# Point defects in crystals that contain gallium: maximum shift of a host atom, defect formation energy and outward shift of the neighbours

The following table contains the maximum shift of a host atom, defect formation energy and outward shift of the neighbours of 6 point defects in crystals that contain gallium. All values are calculated, using r2SCAN in the unnamed code.

```
crystal     crystal structure                                            defect  max. shift of a host atom (Å)  defect formation energy (eV)  mean outward shift of neighbours (Å)
Ga6Sb3As2P                 Cm        Ga vacancy (site 6 of 6), cell of 23 atoms                           0.51                          2.69                                  -0.2
Sc2AlGaN4                 I-4                      Al vacancy, cell of 31 atoms                           0.48                         10.03                                   0.5
Ga2In2AsN3                R3m        N vacancy (next to 1 Ga), cell of 31 atoms                           0.43                          1.74                                  -0.4
Li3AlGa2O6                 Cm         O vacancy (site 2 of 4), cell of 35 atoms                           0.36                          3.31                                   0.1
Ga6SbAsP4                C222  P-on-Ga antisite (next to 4 P), cell of 48 atoms                           0.10                          3.01                                   0.1
Ba2NbGaO6              P4/mmm               Nb-on-Ga antisite, cell of 40 atoms                           0.10                         -2.63                                   0.0
```

The defect formation energy ranges from -2.63 eV for the Nb-on-Ga antisite in Ba2NbGaO6 to 10.03 eV for the Al vacancy in Sc2AlGaN4. Crystals with a larger outward shift of the neighbours tend to have a higher defect formation energy as well. The tendency does not hold for the Nb-on-Ga antisite in Ba2NbGaO6 and the Ga vacancy in Ga6Sb3As2P. Although the outward shift of the neighbours of the Nb-on-Ga antisite in Ba2NbGaO6 is larger (0.0 Å, compared with -0.2 Å), its defect formation energy of -2.63 eV is lower than the 2.69 eV of the Ga vacancy in Ga6Sb3As2P.